The following table contains calculated values of the effective hole mass, band gap and effective electron mass for 19 crystals that contain chlorine. The calculations were carried out in GPAW 26.7.0 with GLLB-SC. All calculations were performed on structures previously relaxed with r2SCAN.

\begin{tabular}{lrrrr}
\hline
crystal & structure & hole mass (mₑ) & band gap (eV) & electron mass (mₑ) \\
\hline
AuCl & I4\_1/amd & 0.593 & 3.15 & 1.247 \\
Cs2TeCl6 & Fm-3m & 2.643 & 4.19 & 0.802 \\
PbCl2 & rutile & 1.264 & 5.16 & 0.697 \\
Ba2NCl & R-3m & 1.909 & 2.76 & 0.605 \\
SnPbCl2F2 & P4mm & 1.211 & 4.45 & 0.498 \\
CsCu2Cl3 & Cmcm & 2.982 & 4.63 & 0.498 \\
PbClF & P4/nmm & 1.094 & 5.90 & 0.491 \\
LiCl & rock salt & 1.255 & 10.53 & 0.488 \\
CaCl2 & rutile & 2.466 & 9.57 & 0.481 \\
Na4Br3Cl & Pm-3m & 1.276 & 8.22 & 0.387 \\
PbBrCl & Cmmm & 1.080 & 4.45 & 0.379 \\
Cs2AgBiCl6 & Fm-3m & 0.481 & 3.28 & 0.377 \\
CsTlCl3 & Fm-3m & 0.650 & 1.72 & 0.336 \\
SnBrCl & Cmmm & 0.717 & 2.78 & 0.335 \\
Cu4ICl3 & P-43m & 0.774 & 2.32 & 0.266 \\
Cd4Bi6ICl & C2 & 0.262 & 0.56 & 0.260 \\
CsPbBrCl2 & P4/mmm & 0.222 & 3.10 & 0.259 \\
Bi2Cl5F & I4/mmm & 0.168 & 2.68 & 0.224 \\
Cu4I3Cl & P-43m & 0.481 & 2.40 & 0.206 \\
\hline
\end{tabular}

For most entries, a larger effective electron mass is accompanied by a larger effective hole mass. AuCl and Na4Br3Cl run against this tendency. Although AuCl has the larger effective electron mass (1.247 mₑ, compared with 0.387 mₑ for Na4Br3Cl), its effective hole mass of 0.593 mₑ is smaller than the 1.276 mₑ of Na4Br3Cl.

CsCu2Cl3 (effective electron mass 0.498 mₑ, effective hole mass 2.982 mₑ) and PbClF (effective electron mass 0.491 mₑ, effective hole mass 1.094 mₑ) agree closely in the first property but not in the second. For the 3 crystals that contain bismuth, the mean effective hole mass is 0.304 mₑ. For the remaining crystals it is 1.289 mₑ. In this set, the effective hole mass is largest for CsCu2Cl3 and smallest for Bi2Cl5F, with values of 2.982 mₑ and 0.168 mₑ.